# Calculated volume per atom, density and formation energy for crystals of space group I4/mmm that contain selenium

I calculated the volume per atom, density and formation energy of 10 crystals of space group I4/mmm that contain selenium with PBEsol, using GPAW 26.7.0, and collected the results in the following table. No calculation was needed for the mean atomic mass, as it was obtained from the formula of each crystal.

| crystal | volume per atom (Å³) | mean atomic mass (u) | density (g/cm³) | formation energy (eV/atom) |
|---|---|---|---|---|
| Pb4Se3S | 27.6 | 137 | 8.243 | -0.532 |
| SnPb2Se3 | 27.6 | 128 | 7.732 | -0.500 |
| Pb3SeO2 | 21.6 | 122 | 9.408 | -0.593 |
| Cd3Te2Se | 25.3 | 112 | 7.332 | -0.308 |
| Te5Se3 | 27.4 | 109 | 6.630 | 0.052 |
| Sn3SeS2 | 24.4 | 83 | 5.667 | -0.452 |
| Ga2Cu2Se3S | 17.3 | 67 | 6.431 | -0.299 |
| KNi2Se2 | 19.2 | 63 | 5.431 | -0.531 |
| BaLi2Se2 | 22.6 | 62 | 4.550 | -1.547 |
| Y2SeO2 | 17.1 | 58 | 5.616 | -3.168 |

I found that a higher density usually went together with a higher mean atomic mass. This did not hold for Pb3SeO2 and Pb4Se3S. The density of Pb3SeO2 was higher, 9.408 g/cm³ against 8.243 g/cm³, yet its mean atomic mass was lower, 122 u against 137 u.

Even with heavier atoms, Pb4Se3S ended up less dense than Pb3SeO2. The reason was the volume per atom, which was 27.6 Å³ for Pb4Se3S and only 21.6 Å³ for Pb3SeO2. Averaged over the 3 crystals that contain lead, the density was 8.461 g/cm³. For the other crystals it was 5.951 g/cm³.